## Table of volume per atom and density for crystals that contain zirconium

Listed below are 15 crystals that contain zirconium with their volume per atom and density, calculated in VASP 6.6.1 at the PBE level. The mean atomic mass follows from the chemical formula and is not a result of the calculations.

```
crystal              volume per atom (Å³)  density (g/cm³)  mean atomic mass (u)
Zr2TiSnTe8 (P2/m)                    32.1            5.906                   114
LuZr (WC type)                       25.8            8.550                   133
ZrHfSiGeSe8 (I-4)                    22.9            6.046                    84
LuZrNbAl (Pmm2)                      21.2            7.546                    97
Zr5CuSb3 (P6_3/mcm)                  20.9            7.801                    98
ZrHf2S6 (P-3m1)                      20.2            5.857                    71
ZrHfS3O (Pm)                         19.8            5.346                    64
ZrHfW2Mo2 (Imm2)                     18.4           12.473                   138
ZrHfW2Si2 (P-62m)                    16.7           11.462                   116
ZrZnP (P-62m)                        16.3            6.384                    63
ZrTi2PtSi4 (Pm)                      15.6            6.567                    62
Zr3TiN2 (Imma)                       15.3            6.333                    58
Zr2WMoN4 (P-6m2)                     12.9            8.325                    65
Zr3Hf2MoN6 (Cm)                      11.6            9.669                    68
Zr2TiN3 (C2/m)                       11.3            6.651                    45
```

Of all entries, Zr2TiSnTe8 has the largest volume per atom (32.1 Å³) and Zr2TiN3 the smallest volume per atom (11.3 Å³). Crystals with a larger volume per atom tend to have a higher mean atomic mass.

Compared with ZrHfW2Mo2, ZrHfSiGeSe8 has a larger volume per atom (22.9 Å³ against 18.4 Å³) but a mean atomic mass that is lower (84 u against 138 u). This pair runs against the tendency. The comparison of LuZrNbAl with ZrHfW2Si2 gives a further exception. Although the volume per atom of LuZrNbAl is larger (21.2 Å³ against 16.7 Å³), its mean atomic mass is lower than that of ZrHfW2Si2 (97 u against 116 u). The 4 crystals that contain nitrogen have a mean volume per atom of 12.8 Å³, the others a mean of 20.9 Å³.